**Computed substitution energy, change in volume per atom and distance to the site's neighbours for tin-doped crystals**

This table collects MACE-MPA-0 results for the substitution energy, change in volume per atom and distance to the site's neighbours of 12 tin-doped crystals. I performed the calculations with MACE.

| crystal | crystal structure | defect | substitution energy (eV) | change in volume (%) | mean distance to neighbours (Å) |
|---|---|---|---|---|---|
| Si | diamond | Sn-doped, cell of 54 atoms | 0.6 | 1.3 | 2.5441 |
| AlCu | C2/m | Sn-doped, cell of 30 atoms | 1.1 | 2.3 | 2.8136 |
| Li3P | P6_3/mmc | Sn-doped, +2% biaxial strain in the (0001) plane, cell of 72 atoms | 2.0 | 0.6 | 2.8198 |
| GaInO3 | R-3 | Sn-doped, cell of 40 atoms | 0.7 | 1.8 | 2.1006 |
| ScGaN2 | R-3m | Sn-doped, cell of 28 atoms | 1.8 | 2.0 | 2.2147 |
| Al3Ga4As7 | R3m | Sn-doped, cell of 42 atoms | 1.1 | 0.7 | 2.6375 |
| Al3Ga3AsP5 | Cm | Sn-doped, cell of 24 atoms | 1.2 | 1.7 | 2.5525 |
| GaBN2 | P3m1 | Sn-doped, cell of 48 atoms | 3.3 | 1.4 | 2.0061 |
| LiGa2Pt | Heusler | Sn-doped, cell of 32 atoms | 0.7 | 2.0 | 2.7717 |
| SrAl2GaSi | P-3m1 | Sn-doped, cell of 40 atoms | 0.1 | 0.9 | 2.7553 |
| Ga2In5As7 | R3m | Sn-doped, cell of 42 atoms | 0.8 | 1.4 | 2.7538 |
| AlPt2 | Pnma | Sn-doped, cell of 24 atoms | 1.7 | 2.1 | 2.7736 |

- Of all entries, Sn-doped Li3P has the largest distance to the site's neighbours (2.8198 Å) and Sn-doped GaBN2 the smallest (2.0061 Å).
- The distance to the site's neighbours does not follow the change in volume per atom in any clear way here.
- Among the crystals, 8 contain gallium. Their mean distance to the site's neighbours is 2.4740 Å, compared with 2.7378 Å for the others.

Here the defects carry no charge, and atoms removed or added are exchanged with the pure elements.